**The density, minimum direct gap and volume per atom of crystals of space group Cm**

We calculated the density, minimum direct gap and volume per atom for 18 crystals of space group Cm with r2SCAN in VASP 6.6.1, and the results are listed below.

| crystal | density (g/cm³) | minimum direct gap (eV) | volume per atom (Å³) |
|---|---|---|---|
| MgSiO3 | 3.3 | 2.1 | 10.1 |
| ScAl4Ga3N8 | 4.4 | 3.6 | 11.3 |
| Ti3N2O3 | 4.0 | 2.1 | 11.4 |
| Mg2In2CdSiO8 | 5.4 | 2.0 | 12.0 |
| YScGa4N6 | 5.4 | 3.1 | 12.8 |
| Y3Sc2BN6 | 4.8 | 1.0 | 13.1 |
| W3MoO12 | 6.2 | 1.5 | 14.0 |
| Al4Ga2AsP5 | 3.2 | 2.0 | 20.8 |
| K2Na2H4SeS3 | 2.0 | 3.5 | 21.0 |
| Si5Ge | 2.7 | 0.7 | 22.0 |
| Al4SbP3 | 3.0 | 1.0 | 22.5 |
| Al3GaIn2As3P3 | 4.1 | 1.8 | 23.3 |
| Al5In2As6P | 4.2 | 1.7 | 23.9 |
| CaMg2CdS4 | 2.7 | 3.1 | 25.3 |
| Ge8Te5Se3 | 5.7 | 0.5 | 26.3 |
| Cd6TeSe2S3 | 5.2 | 0.9 | 28.1 |
| AlIn4SbAs4 | 5.3 | 0.4 | 28.6 |
| Hg5PbSe3S3 | 7.4 | 0.3 | 29.0 |

The largest minimum direct gap belongs to ScAl4Ga3N8 (3.6 eV), and the smallest to Hg5PbSe3S3 (0.3 eV). Crystals with a larger volume per atom mostly have a smaller minimum direct gap. CaMg2CdS4 and Y3Sc2BN6 go against this. With 25.3 Å³, CaMg2CdS4 has the larger volume per atom (for Y3Sc2BN6 it is 13.1 Å³), but the minimum direct gap of CaMg2CdS4, 3.1 eV, is larger than that of Y3Sc2BN6, 1.0 eV. A further exception shows up when we compare K2Na2H4SeS3 with Mg2In2CdSiO8. Even though K2Na2H4SeS3 has the larger volume per atom of the two (21.0 Å³ versus 12.0 Å³), the minimum direct gap of K2Na2H4SeS3 is larger, with 3.5 eV while Mg2In2CdSiO8 reaches 2.0 eV. We can split the table into two groups: 4 crystals that contain gallium, with a mean minimum direct gap of 2.6 eV, and the rest, with a mean of 1.5 eV.